I ran PBE+U calculations in VASP for 11 crystals of three elements, and the table collects their volume per atom and band gap. The mean atomic mass is not a calculated result. It follows from the formula.

| crystal | structure | volume per atom (Å³) | band gap (eV) | mean atomic mass (u) |
|---|---|---|---|---|
| TlCuSe2 | I-42d | 26.7 | 0.00 | 106.5 |
| SrPd2As2 | P4/mmm | 20.7 | 0.00 | 90.1 |
| YInCu2 | Heusler | 18.4 | 0.00 | 82.7 |
| Zn4TeSe3 | R3m | 24.7 | 0.62 | 78.3 |
| PbZrO3 | cubic perovskite | 14.7 | 2.33 | 69.3 |
| PbTiO3 | R3m | 12.9 | 2.35 | 60.6 |
| BaMoO3 | cubic perovskite | 13.6 | 0.00 | 56.3 |
| ZrHfO4 | I-4m2 | 14.4 | 4.04 | 55.6 |
| ZnGeP2 | I-42d | 20.5 | 1.21 | 50.0 |
| MgGeP2 | I-42d | 22.7 | 1.48 | 39.7 |
| LiCuCl2 | P3m1 | 20.6 | 2.56 | 35.3 |

On the whole, band gap falls as mean atomic mass rises in this table, with some exceptions. One exception is PbTiO3: its mean atomic mass is higher than that of ZnGeP2 (60.6 u against 50.0 u), yet its band gap is larger (2.35 eV against 1.21 eV). I would not tell BaMoO3 and ZrHfO4 apart by mean atomic mass (56.3 u and 55.6 u), but their band gap values, 0.00 eV and 4.04 eV, differ clearly.